**Phonon-limited resistivity at 300 K and Drude plasma energy computed for a set of crystals of space group R-3m that contain nickel**

Calculations with PBEsol in the unnamed plane-wave code gave the phonon-limited resistivity at 300 K and Drude plasma energy of the 8 crystals of space group R-3m that contain nickel listed here.

| crystal | resistivity from phonons at 300 K (μΩ cm) | Drude plasma energy (eV) |
|---|---|---|
| NiRu | 11 | 7.6 |
| AlNi | 5 | 6.4 |
| NiCu | 3 | 5.4 |
| Mg2Ni3P | 15 | 4.9 |
| Hf2Al3Ni | 36 | 3.6 |
| HfNiSi4 | 33 | 3.5 |
| TiNiSi4 | 31 | 3.2 |
| ZrNiSi4 | 27 | 3.1 |

As a tendency, the phonon-limited resistivity at 300 K was lower for crystals with a higher Drude plasma energy. Against this tendency, the phonon-limited resistivity at 300 K of Hf2Al3Ni (36 μΩ cm) was higher than that of ZrNiSi4 (27 μΩ cm), even though its Drude plasma energy was higher (3.6 eV against 3.1 eV). The 3 crystals that contain silicon had a mean phonon-limited resistivity at 300 K of 30 μΩ cm, the others one of 14 μΩ cm. For TiNiSi4 31 μΩ cm, ZrNiSi4 27 μΩ cm, HfNiSi4 33 μΩ cm, in which one element moved down its group, the phonon-limited resistivity at 300 K did not follow a single direction. At 36 μΩ cm, Hf2Al3Ni showed the highest phonon-limited resistivity at 300 K of the table. NiCu showed the lowest phonon-limited resistivity at 300 K, at 3 μΩ cm.